# Calculated elastic constant C44 and transverse speed of sound of crystals of two elements

Using vdW-DF3-opt2 as implemented in Quantum ESPRESSO, we computed the elastic constant C44 and transverse speed of sound of 8 crystals of two elements. The table below summarizes these values. The mean atomic mass is listed for reference. It was not computed. It is fixed by the formula.

| crystal | mean atomic mass (u) | C44 (GPa) | transverse speed of sound (km/s) |
|---|---|---|---|
| HgSe (zinc blende) | 140 | 19 | 1.2 |
| ZrN (rock salt) | 53 | 118 | 4.6 |
| CdSe (zinc blende) | 96 | 21 | 1.6 |
| MgB2 (P6/mmm) | 15 | 75 | 6.8 |
| ZnO (rock salt) | 41 | 83 | 3.1 |
| Si5Sn (I-4m2) | 43 | 60 | 4.0 |
| CuO (rock salt) | 40 | 48 | 2.3 |
| Zr3C2 (P-3m1) | 60 | 30 | 3.1 |

In this set, ZrN has the highest elastic constant C44: 118 GPa. HgSe lies at the other end, with 19 GPa. There is a trend here. As the transverse speed of sound goes up, the elastic constant C44 tends to go up too. Expect some exceptions. Here is a case that breaks the rule. Si5Sn has a transverse speed of sound of 4.0 km/s, ZnO one of 3.1 km/s. So the transverse speed of sound is higher for Si5Sn. Its elastic constant C44 is 60 GPa, though, and that is lower than 83 GPa for ZnO.